Maximum gap near the Fermi level and maximum shift of a host atom of point defects in crystals that contain fluorine

For 10 point defects in crystals that contain fluorine, the table reports the maximum gap near the Fermi level and maximum shift of a host atom. These are calculated values: GPAW was used with PBE throughout.

| crystal | crystal structure | defect | max. gap near the Fermi level (eV) | max. shift of a host atom (Å) |
|---|---|---|---|---|
| CoNiF4 | Cmmm | F vacancy (next to 1 Co and 2 Ni), cell of 23 atoms | 0.4 | 0.087 |
| MnZnF4 | Cmmm | Mn vacancy, cell of 23 atoms | 1.1 | 0.284 |
| CdPtF6 | R-3 | Pt interstitial, cell of 33 atoms | 1.1 | 1.580 |
| Na5AgF6 | P2/m | F vacancy (site 3 of 4), cell of 23 atoms | 2.1 | 0.229 |
| BaZnBO3F | P-6 | B vacancy, cell of 27 atoms | 2.2 | 1.213 |
| KCaCO3F | P-6m2 | Ca interstitial, cell of 29 atoms | 2.5 | 2.821 |
| YAgF4 | R-3m | Ag vacancy, cell of 23 atoms | 3.0 | 0.354 |
| Rb2SnF6 | P-3 | F vacancy, cell of 26 atoms | 3.0 | 0.272 |
| CaClF | – | F vacancy (site 1 of 3), sheet, cell of 35 atoms | 5.0 | 0.458 |
| MgZnF4 | Cmmm | Zn vacancy, −2% biaxial strain in the (001) plane, cell of 23 atoms | 5.4 | 0.182 |

The maximum shift of a host atom does not follow the maximum gap near the Fermi level in any clear way here. The Ca interstitial in KCaCO3F has the largest maximum shift of a host atom in this set, 2.821 Å, while the F vacancy in CoNiF4 has the smallest, 0.087 Å.